### Calculated formation energy, effective hole mass, transverse speed of sound and shear modulus of crystals of space group Immm that contain oxygen

Collected here are the formation energy, effective hole mass, transverse speed of sound and shear modulus of 7 crystals of space group Immm that contain oxygen. None of the values is taken from experiment, since each was obtained in a PBE calculation with VASP 6.6.1.

```
crystal	formation energy (eV/atom)	hole mass (mₑ)	transverse speed of sound (km/s)	shear modulus (GPa)
Hf2GeSnO8	-2.550	1.73	3.54	98.01
Li2Ag2SO	-0.858	0.93	1.47	9.34
Si2GeSnO8	-2.021	1.38	4.95	133.06
TiSiSn2O8	-2.143	1.63	4.30	103.08
ZrHf3O8	-3.512	2.01	3.52	100.97
SiGeSn2O8	-1.785	1.42	4.23	108.02
Hf2SiGeO8	-2.717	1.70	3.88	112.93
```

On the whole, the shear modulus is higher where the transverse speed of sound is higher, even if not every pair of crystals follows this pattern. Not all crystals follow the trend, as TiSiSn2O8 and Hf2SiGeO8 show. The transverse speed of sound is higher for TiSiSn2O8 (4.30 km/s versus 3.88 km/s), but the shear modulus of TiSiSn2O8, 103.08 GPa, is lower than that of Hf2SiGeO8, 112.93 GPa. Splitting the table into the 4 crystals that contain silicon and the rest, we obtain mean transverse speed of sound values of 4.34 km/s and 2.84 km/s, respectively.

These results say nothing about whether all of the crystals can be made, and some of them have so far existed only on paper.